The table below collects the band gaps for 8 crystals of space group P3m1 that contain sulfur, computed with HSE06 in VASP 6.6.1. For the structures, we used ones already relaxed with PBE, a separate method from the one used here. One column doesn't come from the calculations at all. The mean atomic mass follows directly from each formula.

| crystal | band gap (eV) | mean atomic mass (u) |
|---|---|---|
| Pb3TeSeS | 1.0 | 143 |
| Hg2SeS | 0.0 | 128 |
| Zn2SeS | 2.5 | 60 |
| Mg2ZnCd3Se5S | 1.9 | 73 |
| Cd2SeS | 1.7 | 84 |
| Zn3TeSeS | 1.3 | 72 |
| LiAlS2 | 2.6 | 25 |
| ScCuS2 | 2.0 | 43 |

Broadly, crystals with a higher mean atomic mass have a smaller band gap, though not every pair follows this. Not every pair fits. With 143 u, Pb3TeSeS has a higher mean atomic mass than Hg2SeS (128 u), and still its band gap of 1.0 eV is larger than that of Hg2SeS, 0.0 eV. Of all the crystals here, LiAlS2 gives the largest band gap, 2.6 eV, and Hg2SeS the smallest band gap, 0.0 eV.